### Crystals of four elements compared by density, bulk modulus and band gap

The table lists the density, bulk modulus and band gap of 9 crystals of four elements, calculated with r2SCAN in the unnamed code.

| crystal | structure | density (g/cm³) | bulk modulus (GPa) | band gap (eV) |
|---|---|---|---|---|
| Sc2SiGeO7 | Cm | 3.8 | 157.5 | 5.035 |
| MgAlInO4 | R3m | 4.9 | 175.1 | 3.312 |
| K2NaSbS4 | I-42m | 2.7 | 20.0 | 2.662 |
| Li4Zn4As3P | P-43m | 4.5 | 63.2 | 1.374 |
| Zn2Ge2Sb3P | C2 | 5.4 | 58.8 | 0.430 |
| Ga4Sb2AsP | Pm | 5.2 | 64.2 | 0.391 |
| GaIn2Sb2As | P3m1 | 5.5 | 50.1 | 0.000 |
| In6Sb3AsP2 | Pmm2 | 5.4 | 52.2 | 0.000 |
| MgZr2N3Cl | P4/mmm | 4.9 | 165.7 | 0.000 |

GaIn2Sb2As has the highest density in the table, 5.5 g/cm³, and K2NaSbS4 the lowest, 2.7 g/cm³. A larger band gap tends to go with a lower density. Zn2Ge2Sb3P and MgZr2N3Cl go against this tendency: Zn2Ge2Sb3P has the larger band gap (0.430 eV against 0.000 eV), yet its density is higher (5.4 g/cm³ against 4.9 g/cm³). Crystals that contain indium (3 of them) reach a mean density of 5.3 g/cm³, against 4.4 g/cm³ for the rest.